Calculated mean nearest-neighbour distance and minimum direct gap of crystals of two elements

All the values in the table below come from calculations, not measurements: r2SCAN+D3(BJ) in the unnamed plane-wave code was used to work out the mean nearest-neighbour distance and minimum direct gap of 10 crystals of two elements.

```
crystal          mean nearest-neighbour distance (Å)  minimum direct gap (eV)
H3C5 (P2_1/c)                                   1.16                     2.66
CO2 (P4_12_12)                                  1.37                     7.70
SeO2 (Aea2)                                     1.62                     2.38
AlN (P6_3/mmc)                                  1.90                     4.11
PbF4 (I4/mmm)                                   2.04                     2.90
SbS2 (C2/m)                                     2.32                     0.94
IrBr3 (C2/m)                                    2.49                     1.87
WSe2 (P6_3mc)                                   2.53                     1.65
HfS2 (Pa-3)                                     2.56                     0.97
GaSb (wurtzite)                                 2.64                     0.45
```

Of the crystals in the table, CO2 has the largest minimum direct gap, at 7.70 eV, and GaSb has the smallest, at 0.45 eV. Broadly speaking, where the mean nearest-neighbour distance is larger, the minimum direct gap is smaller. Compared with H3C5, AlN has the larger mean nearest-neighbour distance (1.90 Å against 1.16 Å), yet its minimum direct gap of 4.11 eV is larger than the 2.66 eV of H3C5.